Crystals that contain aluminium: density and mean nearest-neighbour distance

The following table covers 13 crystals that contain aluminium. The density and mean nearest-neighbour distance given there were calculated in MACE with MACE-MPA-0+D3(BJ). The mean atomic mass in the table is not a result of the calculations. It follows directly from the formula.

| crystal | mean atomic mass (u) | density (g/cm³) | mean nearest-neighbour distance (Å) |
|---|---|---|---|
| AlClO (Pmmn) | 26 | 2.80 | 2.02 |
| Al4As2PN (I-4) | 38 | 3.46 | 2.12 |
| Al2Ga9InSe3S9 (P31m) | 55 | 3.93 | 2.37 |
| Al2GaB2As5 (Imm2) | 52 | 4.61 | 2.28 |
| GaAlN2 (Cm) | 31 | 4.73 | 1.91 |
| Al2In3As5 (I-4m2) | 77 | 4.92 | 2.55 |
| Al2GaInSb4 (P-4m2) | 91 | 4.99 | 2.68 |
| Zn2Al2GaInO8 (Cm) | 36 | 5.42 | 1.93 |
| Sc2AlInN4 (Pmmm) | 36 | 5.46 | 2.16 |
| LaAl2GaO6 (R3) | 36 | 5.68 | 1.96 |
| BaZrAl2O6 (R32) | 38 | 5.71 | 2.01 |
| Sc2AlAg3O6 (C2/m) | 45 | 5.76 | 2.01 |
| CaHfAl2O6 (R32) | 37 | 6.21 | 1.93 |

Crystals with a higher mean atomic mass tend, on the whole, to have a larger mean nearest-neighbour distance as well. For CaHfAl2O6 and AlClO the tendency is reversed. The mean atomic mass is 37 u for CaHfAl2O6 and 26 u for AlClO, while the mean nearest-neighbour distance is 1.93 Å and 2.02 Å, so that the mean nearest-neighbour distance of CaHfAl2O6 is smaller despite its higher mean atomic mass.

Likewise, BaZrAl2O6 has a higher mean atomic mass than Sc2AlInN4, at 38 u against 36 u, but a smaller mean nearest-neighbour distance, at 2.01 Å against 2.16 Å. The largest mean nearest-neighbour distance belongs to Al2GaInSb4 (2.68 Å), and the smallest mean nearest-neighbour distance to GaAlN2 (1.91 Å).